The table below lists the density of states near the Fermi level, work function and mean nearest-neighbour distance of 12 films that contain nickel. All values were calculated with LDA in VASP 6.6.1.

| crystal | crystal structure | film | DOS within 0.2 eV of the Fermi level (states/eV per atom) | work function (eV) | mean nearest-neighbour distance (Å) |
|---|---|---|---|---|---|
| ZrNiGe2(100) | Pmn2_1 | 7.9 Å | 0.448 | 4.301 | 2.45 |
| Ta2Ni(101) | I4/mcm | 5.6 Å | 1.065 | 4.449 | 2.49 |
| AlIn2Ni2(0001) | – | 10 Å, Al at the surface | 0.357 | 4.535 | 2.49 |
| NiPdSiGe(010) | Pmc2_1 | 5.9 Å | 0.540 | 4.561 | 2.33 |
| Ni3Sn4(001) | C2/m | 14.9 Å | 0.539 | 4.563 | 2.52 |
| NiSnSb2(11-20) | R3m | 6.3 Å | 0.706 | 4.686 | 2.56 |
| CoNiSiSn(110) | P4mm | 9.1 Å | 0.688 | 4.791 | 2.30 |
| Fe2CoNiB2(110) | Fmm2 | 3.5 Å | 0.971 | 4.906 | 1.95 |
| Co2NiSi6(10-10) | P-3m1 | 6.5 Å | 0.500 | 5.090 | 2.26 |
| NiCuRu2(100) | – | 8 Å, Cu at the surface | 1.089 | 5.104 | 2.50 |
| Fe2CoNi(110) | P4/mmm | 5.1 Å | 1.414 | 5.157 | 2.39 |
| CoNiRu2(100) | – | 8 Å, Co at the surface | 1.484 | 5.407 | 2.50 |

Among these crystals, the mean nearest-neighbour distance is largest for NiSnSb2(11-20), where it reaches 2.56 Å. It is smallest for Fe2CoNiB2(110), at 1.95 Å. The mean nearest-neighbour distance and the density of states near the Fermi level show no clear connection in these results. For Ni3Sn4(001) the mean nearest-neighbour distance is 2.52 Å, and for CoNiRu2(100) it is 2.50 Å, which is very close. The density of states near the Fermi level of the two is not close at all: 0.539 states/eV per atom compared with 1.484 states/eV per atom.